Calculations with PET-OMat-S in UPET 0.3.1 gave density and volume per atom for 15 crystals that contain indium. The results are listed below. The mean atomic mass is not a calculated result. It follows from the formula.

| crystal | density (g/cm³) | volume per atom (Å³) | mean atomic mass (u) |
|---|---|---|---|
| InAu6Sb (Pmm2) | 15.170 | 19.41 | 177.30 |
| InAu (CsCl type) | 12.007 | 21.56 | 155.89 |
| MnIn4Au (I422) | 9.115 | 21.59 | 118.53 |
| In2NiAg (Heusler) | 9.090 | 18.09 | 99.05 |
| Ga3In2Sb4P (R3m) | 5.167 | 30.75 | 95.68 |
| V2In (I4/mmm) | 7.380 | 16.25 | 72.23 |
| InSi (I-4m2) | 5.488 | 21.62 | 71.45 |
| AlIn3P4 (P-43m) | 4.136 | 24.86 | 61.92 |
| TaInO4 (P2/c) | 7.951 | 12.52 | 59.96 |
| YInN2 (P-3m1) | 6.926 | 13.89 | 57.94 |
| Mn2Al3InCo2 (Fmmm) | 6.658 | 13.20 | 52.94 |
| YAlInN3 (P4mm) | 6.072 | 12.43 | 45.45 |
| ScGaIn2O6 (R3) | 6.064 | 12.06 | 44.03 |
| Sc2InN3 (C2/m) | 5.673 | 12.04 | 41.13 |
| Sc5In2N7 (R-3m) | 5.484 | 11.95 | 39.46 |

Where the mean atomic mass is higher, the volume per atom is mostly larger too. Compare InAu6Sb and Ga3In2Sb4P. For InAu6Sb, the mean atomic mass is 177.30 u, for Ga3In2Sb4P it is 95.68 u. So the mean atomic mass of InAu6Sb is higher. But the volume per atom of InAu6Sb, 19.41 Å³, is smaller than that of Ga3In2Sb4P, 30.75 Å³.